### Crystals that contain tellurium: calculated formation energy, minimum optical phonon frequency and maximum zone-centre phonon frequency without LO shift

Using SevenNet-0 within SevenNet 0.13.0, we calculated the formation energy, minimum optical phonon frequency and maximum zone-centre phonon frequency without LO shift of 9 crystals that contain tellurium. The results are collected in the table.

| crystal | formation energy (eV/atom) | min. optical phonon at Γ (cm⁻¹) | max. phonon at Γ, no LO shift (cm⁻¹) |
|---|---|---|---|
| BaCaMgTeO6 (F-43m) | −2.273 | −152.64 | 745 |
| Ba2TeO5 (C2/c) | −2.099 | 35.62 | 665 |
| GeSnTe2O2 (Cmmm) | −0.607 | −156.81 | 542 |
| Zr2TeN (P4/mmm) | −0.335 | −294.54 | 336 |
| TiPbTeO2 (P4/mmm) | −1.250 | −498.85 | 314 |
| CdHgTeS (R3m) | −0.342 | 29.46 | 227 |
| ZnGeTe2 (R-3m) | −0.153 | −59.83 | 141 |
| YIn3Te4 (I422) | −0.537 | −46.87 | 133 |
| Ge3Te2Se (I4/mmm) | −0.133 | −114.38 | 120 |

The data indicate an inverse tendency: where the formation energy is higher, the maximum zone-centre phonon frequency without LO shift is mostly lower. A counterexample is given by Zr2TeN and YIn3Te4. With a formation energy of −0.335 eV/atom, Zr2TeN exceeds YIn3Te4 (−0.537 eV/atom) in this respect, but its maximum zone-centre phonon frequency without LO shift, 336 cm⁻¹, is higher than the 133 cm⁻¹ found for YIn3Te4. The highest formation energy in the table, −0.133 eV/atom, belongs to Ge3Te2Se, and the lowest, −2.273 eV/atom, to BaCaMgTeO6.

The phonon frequencies are tabulated with imaginary values reported as negative numbers. Any such value signals that the structure is not stable in this configuration.